Data: effective electron mass, minimum direct gap, minimum optical phonon frequency and maximum zone-centre phonon frequency without LO shift of 7 crystals that contain germanium, each value calculated in GPAW with PBEsol.

\begin{tabular}{lrrrr}
\hline
crystal & electron mass (mₑ) & minimum direct gap (eV) & min. optical phonon at Γ (cm⁻¹) & max. phonon at Γ, no LO shift (cm⁻¹) \\
\hline
SrMgGe (half-Heusler) & 0.08 & 0.9 & 170 & 197.87 \\
Ba3GeTe4 (Pm-3m) & 0.15 & 1.0 & -133 & 126.26 \\
Ge3Te2S (Cm) & 0.18 & 0.4 & 52 & 222.92 \\
SiGe2 (I-4m2) & 0.26 & 0.4 & 78 & 400.73 \\
Hf2GeSnO8 (Immm) & 0.34 & 1.9 & 47 & 787.15 \\
TiGe2SnO6 (P4mm) & 0.47 & 2.5 & -168 & 863.27 \\
Cs3CuGe4 (Pmmn) & 0.77 & 1.0 & 20 & 270.87 \\
\hline
\end{tabular}

Crystals with a larger minimum direct gap mostly have a lower minimum optical phonon frequency. An exception: SrMgGe, with a larger minimum direct gap than Ge3Te2S (0.9 eV against 0.4 eV), has a minimum optical phonon frequency of 170 cm⁻¹, which is higher than the 52 cm⁻¹ of Ge3Te2S.

A negative entry in the phonon table denotes an imaginary frequency. Its presence shows that the structure is not stable in this form.